Distance to the site's neighbours and substitution energy of point defects in crystals that contain silicon

The distance to the site's neighbours and substitution energy of 14 point defects in crystals that contain silicon follow. They were calculated with VASP 6.6.1, using r2SCAN.

```
crystal   crystal structure                      defect  mean distance to neighbours (Å)  substitution energy (eV)
ZrCo2Si2             I4/mmm   W-doped, cell of 25 atoms                           2.9263                      3.47
SrAlSi                P-6m2  Sb-doped, cell of 24 atoms                           2.6460                     −0.03
Si5Sn                  P3m1  Bi-doped, cell of 24 atoms                           2.6438                      1.18
Si3As4                P-43m  Sn-doped, cell of 28 atoms                           2.6057                      1.11
NiSi                  P2_13  In-doped, cell of 32 atoms                           2.5646                      0.85
Si7Ge                 P-43m  Sn-doped, cell of 32 atoms                           2.5364                      0.58
SiGe                   P3m1   S-doped, cell of 24 atoms                           2.5186                      1.16
Si5Ge7                   R3  As-doped, cell of 24 atoms                           2.4777                      0.56
Si3Ge5                 P3m1  As-doped, cell of 32 atoms                           2.4701                      0.55
Si5Ge3                   Pm   P-doped, cell of 32 atoms                           2.3627                      0.52
HfSiC2                  R3m  Al-doped, cell of 28 atoms                           2.1078                      0.72
Si3Ge3N8               P31c  Sb-doped, cell of 28 atoms                           2.0350                      3.90
TiSiO4                F-43m  Al-doped, cell of 24 atoms                           1.7399                      2.60
SrSiO3                  P-1   H-doped, cell of 30 atoms                           1.5046                      7.32
```

In this table the distance to the site's neighbours and the substitution energy show no clear relation. Of all entries, W-doped ZrCo2Si2 has the largest distance to the site's neighbours: 2.9263 Å. At the other end is H-doped SrSiO3, with 1.5046 Å.